### Results for crystals of space group R3, maximum zone-centre phonon frequency without LO shift, minimum optical phonon frequency and density

For 12 crystals of space group R3, I calculated maximum zone-centre phonon frequency without LO shift, minimum optical phonon frequency and density with PET-OMAD-S in UPET, and the table collects them. Mean atomic mass in the table comes from the formula, not from the calculations.

| crystal | max. phonon at Γ, no LO shift (cm⁻¹) | min. optical phonon at Γ (cm⁻¹) | density (g/cm³) | mean atomic mass (u) |
|---|---|---|---|---|
| LiNb2HO6 | 1234.26 | -1403 | 5.0 | 28.98 |
| LiV2HO6 | 1212.74 | -1435 | 4.0 | 20.58 |
| Hf3Si3N8 | 906.39 | 79 | 7.5 | 52.27 |
| Zr3Sn3N8 | 747.36 | 63 | 5.7 | 52.99 |
| MgCdW2O6 | 688.86 | -175 | 8.8 | 60.04 |
| Zn2GePbO6 | 634.46 | 104 | 7.7 | 50.66 |
| Ru4Si3C | 571.57 | 155 | 8.4 | 62.57 |
| SrSiP | 400.91 | -135 | 3.6 | 48.89 |
| AlGa7Sb2As6 | 310.92 | 57 | 5.7 | 75.51 |
| Zr3TeSe3S2 | 300.43 | 69 | 5.2 | 78.03 |
| Mg2TiGeSe6 | 266.23 | 66 | 4.8 | 64.29 |
| Zn6TeSe5 | 221.83 | 48 | 5.4 | 76.23 |

For Zn6TeSe5 the maximum zone-centre phonon frequency without LO shift is 221.83 cm⁻¹, the lowest in the set, whereas LiNb2HO6 reaches 1234.26 cm⁻¹, the highest. In general, a higher maximum zone-centre phonon frequency without LO shift goes with a lower mean atomic mass in this table. Zr3Sn3N8 goes against this: its maximum zone-centre phonon frequency without LO shift is higher than that of SrSiP (747.36 cm⁻¹ against 400.91 cm⁻¹), yet its mean atomic mass is higher, 52.99 u against 48.89 u. If you take the 3 crystals that contain selenium, their maximum zone-centre phonon frequency without LO shift averages 262.83 cm⁻¹, while the rest come to 745.27 cm⁻¹. One thing to check in the table is the sign of the phonon frequencies. A negative frequency here is really an imaginary one, which indicates that the structure is not stable in this form.